# Formation energy and net spin moment per atom outside the frozen 4f shells of crystals that contain erbium

For 11 crystals that contain erbium, the formation energy and net spin moment per atom outside the frozen 4f shells were calculated at the PBE+U level using VASP. The results are collected in the following table.

| crystal | structure | formation energy (eV/atom) | net moment per atom, without frozen 4f (μB) |
|---|---|---|---|
| GdErAg2Bi | P4_2/mnm | −0.40 | 1.449 |
| EuEr4Rh6Sn18 | F-43m | −0.55 | 0.244 |
| EuErPd8B2 | P6/mmm | −0.55 | 0.586 |
| Gd2ErAl9Pt2 | Immm | −0.68 | 1.029 |
| ErMn3Ni4O12 | Im-3 | −1.72 | 0.800 |
| ErMn4Cu3O12 | Im-3 | −1.84 | 0.797 |
| ErFeGe2O7 | C2/m | −2.49 | 0.000 |
| ErFe3B4O12 | R32 | −2.59 | 0.250 |
| Er3Ni2O7 | Cmcm | −2.85 | 0.250 |
| ErMnO3 | P6_3cm | −3.09 | 0.000 |
| Er3YV4O16 | C222 | −3.21 | 0.000 |

As a rule, though not without exception, a crystal with a larger net spin moment per atom outside the frozen 4f shells also has a higher formation energy. The trend does not hold for every pair. ErMn4Cu3O12 has the larger net spin moment per atom outside the frozen 4f shells (0.797 μB against 0.244 μB), yet its formation energy is lower than that of EuEr4Rh6Sn18 (−1.84 eV/atom against −0.55 eV/atom). Averaged over the 7 crystals that contain oxygen, the net spin moment per atom outside the frozen 4f shells is 0.300 μB, compared with 0.827 μB for the remaining crystals.

These results say nothing about whether each crystal can be made, and some of the crystals are known only from calculations.